Fermi velocity and density of states near the Fermi level across crystals of four elements

Calculated Fermi velocity and density of states near the Fermi level for 14 crystals of four elements. Method: PBEsol. Code: Quantum ESPRESSO. The mean atomic mass column comes from the formula, not from the calculations.

| crystal | structure | mean Fermi velocity (×10⁵ m/s) | DOS within 0.2 eV of the Fermi level (states/eV per atom) | mean atomic mass (u) |
|---|---|---|---|---|
| CdGeAsP | R3m | 3.819 | 0.20 | 72.73 |
| GaAuTeSe | P3m1 | 2.962 | 0.21 | 118.32 |
| InBAsP | Pmm2 | 5.106 | 0.26 | 57.88 |
| AlTlPN | R3m | 5.737 | 0.38 | 69.09 |
| ZnIrRuSn | P4mm | 5.691 | 0.38 | 119.34 |
| TaNbCN | P4/mmm | 8.591 | 0.40 | 74.97 |
| MgZrInRu | P4mm | 4.150 | 0.52 | 82.85 |
| CuPtSeO | R3m | 3.816 | 0.63 | 88.40 |
| BeCoNiGe | F-43m | 3.783 | 0.64 | 49.82 |
| YTaZnRe | F-43m | 3.319 | 0.72 | 130.36 |
| LaZrCoAu | Amm2 | 3.297 | 0.87 | 121.51 |
| ScMnCoMo | P4mm | 2.005 | 0.90 | 63.69 |
| NbCrSiC | R3m | 2.651 | 0.90 | 46.25 |
| AlFeNiRh | Pmmm | 2.499 | 0.94 | 61.11 |

Where the density of states near the Fermi level is higher, the Fermi velocity is mostly lower. TaNbCN and CdGeAsP go against this. Density of states near the Fermi level: 0.40 states/eV per atom for TaNbCN, 0.20 states/eV per atom for CdGeAsP. Fermi velocity: 8.591 ×10⁵ m/s for TaNbCN, 3.819 ×10⁵ m/s for CdGeAsP. So TaNbCN has the higher density of states near the Fermi level but the higher Fermi velocity. Fermi velocity runs from 2.005 ×10⁵ m/s for ScMnCoMo up to 8.591 ×10⁵ m/s for TaNbCN.